# Elastic constant C12, density and elastic constant C13 of crystals of space group P3m1 that contain carbon

I ran PET-OMat-S calculations in UPET 0.3.1 for 10 crystals of space group P3m1 that contain carbon. The table gives their elastic constant C12, density and elastic constant C13.

```json
[
  {"crystal": "Si3GeSn2C4", "C12 (GPa)": 70, "density (g/cm³)": 4.99, "C13 (GPa)": 67.36},
  {"crystal": "Ta3Nb5C8", "C12 (GPa)": 178, "density (g/cm³)": 9.79, "C13 (GPa)": 157.95},
  {"crystal": "Ti8Al2C3N3", "C12 (GPa)": 93, "density (g/cm³)": 4.54, "C13 (GPa)": 92.68},
  {"crystal": "TiWC2", "C12 (GPa)": 320, "density (g/cm³)": 8.97, "C13 (GPa)": 92.88},
  {"crystal": "HfSi3C4", "C12 (GPa)": 87, "density (g/cm³)": 5.43, "C13 (GPa)": 73.17},
  {"crystal": "V4WCN4", "C12 (GPa)": 169, "density (g/cm³)": 8.30, "C13 (GPa)": 162.99},
  {"crystal": "TiTaVC3", "C12 (GPa)": 153, "density (g/cm³)": 8.60, "C13 (GPa)": 163.35},
  {"crystal": "NbSnPbC", "C12 (GPa)": 59, "density (g/cm³)": 8.24, "C13 (GPa)": 26.41},
  {"crystal": "NbMo2CN2", "C12 (GPa)": 194, "density (g/cm³)": 8.48, "C13 (GPa)": 182.86},
  {"crystal": "WSnC2", "C12 (GPa)": 99, "density (g/cm³)": 9.20, "C13 (GPa)": 68.73}
]
```

Crystals with a higher elastic constant C13 mostly have a higher elastic constant C12 as well. It is a tendency, not a strict rule. Against this, TiTaVC3 has a higher elastic constant C13 than TiWC2 (163.35 GPa against 92.88 GPa). Its elastic constant C12, 153 GPa, is lower than that of TiWC2, 320 GPa. The mean elastic constant C12 is 76 GPa for the 3 crystals that contain tin. It is 171 GPa for all others.

Calculations like these do not show whether all of these crystals can be made. Some of them exist only on paper.